Calculated minimum direct gap and ionisation energy of films that contain lead

The values in the table are not measured but calculated: minimum direct gap and ionisation energy for 15 films that contain lead, obtained with HSE06 in VASP 6.6.1. These calculations start from structures that had already been relaxed with PBE.

```
crystal           crystal structure    film  minimum direct gap (eV)  ionisation energy (eV)
PbS(001)                  rock salt  18.0 Å                      1.7                   4.862
MgPbO2(100)                  P4/nmm   9.6 Å                      2.3                   5.658
PbF2(111)                  fluorite  13.8 Å                      5.8                   7.632
Pb5Te2Se3(100)                 C2/m  19.4 Å                      1.0                   5.029
SnPb2Se2S(11-20)               P3m1   8.6 Å                      1.7                   4.861
PbAs2O6(11-20)                P-31m  10.0 Å                      4.2                   8.277
Sn4PbSe5(100)                I4/mmm   8.6 Å                      1.4                   4.920
HfAl2PbO6(11-20)              P-3m1   7.0 Å                      2.9                   5.404
SiPbC2(11-20)                  P3m1   5.1 Å                      0.9                   4.961
Pb6SeS5(100)                   C2/m  12.8 Å                      1.7                   4.931
Pb2TeSe(11-20)                 R-3m   4.5 Å                      2.0                   5.228
PbSb2O6(11-20)                P-31m   8.1 Å                      3.5                   8.122
MgPbTeSe(11-20)                 R3m   4.3 Å                      2.9                   5.705
Si2PbC3(100)                   Imm2   6.5 Å                      1.3                   5.531
SnPbSeS(11-20)                  R3m   4.3 Å                      2.1                   5.129
```

The ionisation energy ranges from 4.861 eV for SnPb2Se2S(11-20) up to 8.277 eV for PbAs2O6(11-20). If we order the crystals by ionisation energy, the minimum direct gap mostly increases along the list as well. Not every pair follows this. Although Pb5Te2Se3(100) has a higher ionisation energy than PbS(001) (5.029 eV against 4.862 eV), its minimum direct gap is smaller (1.0 eV against 1.7 eV). Comparing SiPbC2(11-20) with SnPb2Se2S(11-20) gives a further exception. With an ionisation energy of 4.961 eV, SiPbC2(11-20) lies above SnPb2Se2S(11-20) at 4.861 eV, so SiPbC2(11-20) has the higher ionisation energy. Even so, its minimum direct gap of 0.9 eV is smaller than the 1.7 eV found for SnPb2Se2S(11-20). Splitting the table helps: the 4 crystals that contain oxygen average 6.865 eV in ionisation energy, while the others average 5.344 eV.